# Crystals that contain copper: minimum direct gaps

The following table gives minimum direct gaps for 11 crystals that contain copper. These are calculated values, obtained with GPAW 26.7.0 at the GLLB-SC level. Relaxed structures from r2SCAN served as the starting point for these calculations. Unlike the other columns, the mean atomic mass is fixed by the formula and not calculated.

```
crystal,structure,mean atomic mass (u),minimum direct gap (eV)
CaCu2O4,I4_1/a,33.02,1.5
Cu2Se,Pn-3m,68.69,3.3
ScInCu2O4,P-3m1,43.86,2.7
CuAuRe2O8,I-4,63.41,2.0
BaCu2O2,I4_1/amd,59.28,3.5
CsCu2Br3,Cmcm,83.29,3.7
VCu3Se2S2,Cmm2,57.96,1.9
CuSi2N3,Cmc2_1,26.96,4.6
KNa2CuO2,I4mm,30.10,4.4
CdCu2GeS4,Pmn2_1,55.05,1.6
NbCu3Se2S2,Cmm2,63.20,2.9
```

Of the crystals listed, CuSi2N3 has the largest minimum direct gap (4.6 eV) and CaCu2O4 the smallest (1.5 eV). In this table there is no clear relationship between minimum direct gap and mean atomic mass. For the 3 entries that contain sulfur, the mean minimum direct gap is 2.1 eV. The remaining entries have a mean of 3.2 eV.